## Density and volume per atom of elemental crystals

The following table gives the density and volume per atom of 8 elemental crystals. The values are results of PBEsol+D4 calculations carried out in GPAW.

```
crystal  structure  density (g/cm³)  volume per atom (Å³)
C             C2/m              2.4                  8.42
Ga            Cmcm              6.0                 19.26
Ga          P2_1/m              6.6                 17.53
Sn            Immm              7.7                 25.44
Ag             bcc             10.9                 16.39
Pb             bcc             12.0                 28.65
Au            Cmcm             19.2                 17.03
Pt             bcc             21.7                 14.94
```

No clear relation between the volume per atom and the density appears in this table. For each crystal the density follows from the mean atomic mass divided by the volume per atom, the former in u and the latter in Å³. The factor 1.6605 converts this to g/cm³. Of the crystals in the table, Pt has the highest density, at 21.7 g/cm³, and C the lowest, at 2.4 g/cm³.